### Computed mean nearest-neighbour distance and surface energy for films that contain tin

This brief records the mean nearest-neighbour distance and surface energy calculated for 8 films that contain tin. All values came from MACE-MPA-0 calculations run in MACE 0.3.16.

```
crystal,crystal structure,film,mean nearest-neighbour distance (Å),surface energy (J/m²)
Ni3Sn(100),Pmmn,6.4 Å,2.552,1.488
ZnSnN2(11-20),R3m,10.2 Å,2.028,1.036
Cu3Sn(100),Pmmn,8.7 Å,2.653,0.802
CoSn2(101),I4/mcm,6.2 Å,2.623,0.800
CuAu5Sn6(100),C2/m,19.8 Å,2.786,0.544
Ba2Sn(010),Pnma,8.3 Å,3.438,0.411
InSn(110),P4/mmm,7.0 Å,3.264,0.351
CuAuSn8(010),C222,17.6 Å,2.800,0.323
```

The largest mean nearest-neighbour distance in the table belonged to Ba2Sn(010) (3.438 Å), the smallest to ZnSnN2(11-20) (2.028 Å). The surface energy mostly fell as the mean nearest-neighbour distance rose across the table. Ba2Sn(010) (mean nearest-neighbour distance 3.438 Å, surface energy 0.411 J/m²) and CuAuSn8(010) (mean nearest-neighbour distance 2.800 Å, surface energy 0.323 J/m²) did not fit: the crystal with the larger mean nearest-neighbour distance had the higher surface energy.